For a first look at crystals of space group P3, the table shows the mean nearest-neighbour distance and density of 8 of them, as calculated with r2SCAN in the unnamed code.

\begin{tabular}{lrr}
\hline
crystal & mean nearest-neighbour distance (Å) & density (g/cm³) \\
\hline
Si3GeO8 & 1.6176 & 2.45 \\
Sc3Al3Ga2B4N12 & 1.7268 & 3.99 \\
Sc3Al3Ga3In2BN12 & 1.8959 & 4.84 \\
Sc3Al3Ga2In3BN12 & 1.9063 & 4.95 \\
Ba2AlGa3O8 & 1.9481 & 4.84 \\
Ba2GaFe3O8 & 1.9908 & 4.64 \\
Ti3Ir3SiGe2 & 2.4933 & 10.97 \\
Ca3Ag3AsP2 & 2.7737 & 5.25 \\
\hline
\end{tabular}

Crystals with a larger mean nearest-neighbour distance mostly have a higher density as well. Ba2GaFe3O8 and Sc3Al3Ga2In3BN12 go against this. With 1.9908 Å, Ba2GaFe3O8 has the larger mean nearest-neighbour distance (for Sc3Al3Ga2In3BN12 it is 1.9063 Å), but the density of Ba2GaFe3O8, 4.64 g/cm³, is lower than that of Sc3Al3Ga2In3BN12, 4.95 g/cm³. The mean nearest-neighbour distance runs from 1.6176 Å for Si3GeO8 up to 2.7737 Å for Ca3Ag3AsP2.